# Crystals of space group R-3 that contain oxygen: calculated maximum zone-centre phonon frequency without LO shift and elastic constant C12

The following table reports calculated maximum zone-centre phonon frequency without LO shift and elastic constant C12 for 15 crystals of space group R-3 that contain oxygen, obtained with SevenNet-0 in SevenNet 0.13.0. The mean atomic mass listed in the table is not a calculated quantity but follows directly from the chemical formula.

```
crystal    mean atomic mass (u)  max. phonon at Γ, no LO shift (cm⁻¹)  C12 (GPa)
MgTiB2O6                   19.0                                  1156         92
CuAsC2O6                   25.8                                  1303        117
AlAgGe2O6                  37.6                                   611         89
ScAgGe2O6                  39.4                                   567         84
Nb3RuO8                    42.3                                   516        199
CuSnO3                     46.1                                   524        197
La2AlGaO6                  47.1                                   692        130
Sm2TiAlO6                  47.2                                   671        163
La2AlInO6                  51.6                                   668        127
La3AlO6                    54.0                                   547         97
LaNbSn2O6                  56.5                                   663         99
HfZnO3                     58.4                                   634        149
LaTaSn2O6                  65.3                                   675         94
TaSn2BiO6                  72.3                                   654        104
CdPbO3                     73.5                                   499        106
```

Among the crystals considered, Nb3RuO8 has the highest elastic constant C12 (199 GPa), whereas ScAgGe2O6 has the lowest elastic constant C12 (84 GPa). No systematic correlation between the maximum zone-centre phonon frequency without LO shift and the elastic constant C12 is apparent in these data. Although the maximum zone-centre phonon frequency without LO shift is almost identical for Sm2TiAlO6 (671 cm⁻¹) and LaTaSn2O6 (675 cm⁻¹), the elastic constant C12 differs markedly, at 163 GPa and 94 GPa, respectively. The calculations leave open whether all of the crystals considered can be made, as some of them exist only on paper.